# Computed density, shear modulus and volume per atom for a set of crystals of four elements

The following table gives 7 crystals of four elements together with their density, shear modulus and volume per atom, as obtained from SevenNet-0 calculations run in SevenNet. The mean atomic mass, by contrast, is not a result of the calculations. It can be found from the formula.

```
crystal             density (g/cm³)  mean atomic mass (u)  shear modulus (GPa)  volume per atom (Å³)
Mg3TeSeS (P3m1)               3.090                  51.9                 18.1                  27.9
Li2VNiS4 (C2/m)               3.415                  31.5                 15.9                  15.3
Mg6Zn3CdO10 (Pm)              4.984                  30.7                 65.4                  10.2
TiAl2Co2Ni (P-4m2)            5.088                  46.4                 37.6                  15.1
Cd6Te3SeS2 (P31m)             5.232                 100.0                  9.7                  31.7
Sc2TaNbO8 (C2)                5.950                  41.0                 52.2                  11.4
Y2MgAlIr2 (Pmma)              8.723                 102.3                 24.3                  19.5
```

The shear modulus is highest for Mg6Zn3CdO10 (65.4 GPa) and lowest for Cd6Te3SeS2 (9.7 GPa). A larger volume per atom and a lower shear modulus tend to go together in these crystals, even if not every crystal fits the pattern. One exception is worth pointing out: Mg3TeSeS has a larger volume per atom than Li2VNiS4 (27.9 Å³ against 15.3 Å³), but its shear modulus is higher, 18.1 GPa compared with 15.9 GPa. The mean shear modulus is 14.6 GPa for the 3 crystals that contain sulfur and 44.9 GPa for all other crystals in the table.